**Calculated density, Fermi velocity and lattice parameter a: crystals with the zinc-blende structure**

The table below collects the density, Fermi velocity and lattice parameter a for 8 crystals with the zinc-blende structure, computed with PBE in CP2K. The mean atomic mass column isn't a calculated result, since it simply follows from the formula. Here the method is PBE, which usually gives slightly larger volumes than measured and therefore slightly low densities.

```
crystal	density (g/cm³)	mean Fermi velocity (×10⁵ m/s)	mean atomic mass (u)	a (Å)
TaN	12.2	3.881	97.5	4.7376
CuS	4.4	4.779	47.8	5.2262
WP	9.0	3.394	107.4	5.4187
CuSe	5.6	5.081	71.3	5.5192
CuTe	6.1	5.853	95.6	5.9294
LuS	6.5	6.006	103.5	5.9557
GePb	6.9	7.796	139.9	6.4605
BiAs	6.2	5.951	142.0	6.7133
```

On the whole, Fermi velocity and lattice parameter a go up together, in the sense that crystals whose Fermi velocity is higher mostly have a larger lattice parameter a. Not every pair fits. With 3.881 ×10⁵ m/s, TaN has a higher Fermi velocity than WP (3.394 ×10⁵ m/s), and still its lattice parameter a of 4.7376 Å is smaller than that of WP, 5.4187 Å. For CuS 5.2262 Å, CuSe 5.5192 Å, CuTe 5.9294 Å, where one element steps down a group, the lattice parameter a increases from each crystal to the next.